# Table of distance to the site's neighbours and density of states near the Fermi level for niobium-doped crystals

The values of distance to the site's neighbours and density of states near the Fermi level in this table are calculated, not measured. They come from HISS runs in the unnamed plane-wave code for 10 niobium-doped crystals.

| crystal | crystal structure | defect | mean distance to neighbours (Å) | DOS within 0.4 eV of the Fermi level (states/eV per atom) |
|---|---|---|---|---|
| TaAl4Ir5 | P4/mmm | Nb-doped, cell of 40 atoms | 2.8576 | 0.140 |
| TiCr2 | cubic Laves | Nb-doped, cell of 24 atoms | 2.8445 | 0.349 |
| AlRu | CsCl type | Nb-doped, cell of 32 atoms | 2.7573 | 0.329 |
| Pd | fcc | Nb-doped, cell of 27 atoms | 2.7187 | 0.948 |
| Ti5Si3 | P6_3/mcm | Nb-doped, cell of 48 atoms | 2.6087 | 0.373 |
| YZrN2 | R-3m | Nb-doped, cell of 28 atoms | 2.3306 | 0.164 |
| ZrHf2C2 | R-3m | Nb-doped, cell of 35 atoms | 2.3182 | 0.379 |
| TaMoN | P4/nmm | Nb-doped, cell of 24 atoms | 2.2157 | 0.202 |
| Ti2AlC | P6_3/mmc | Nb-doped, cell of 32 atoms | 2.1324 | 0.263 |
| Sc2C | CdI2 type | Nb-doped, cell of 27 atoms | 2.0964 | 0.545 |

Of all entries, Nb-doped Pd shows the highest density of states near the Fermi level (0.948 states/eV per atom). The lowest density of states near the Fermi level belongs to Nb-doped TaAl4Ir5 (0.140 states/eV per atom). In this set, the density of states near the Fermi level does not follow the distance to the site's neighbours in any clear way.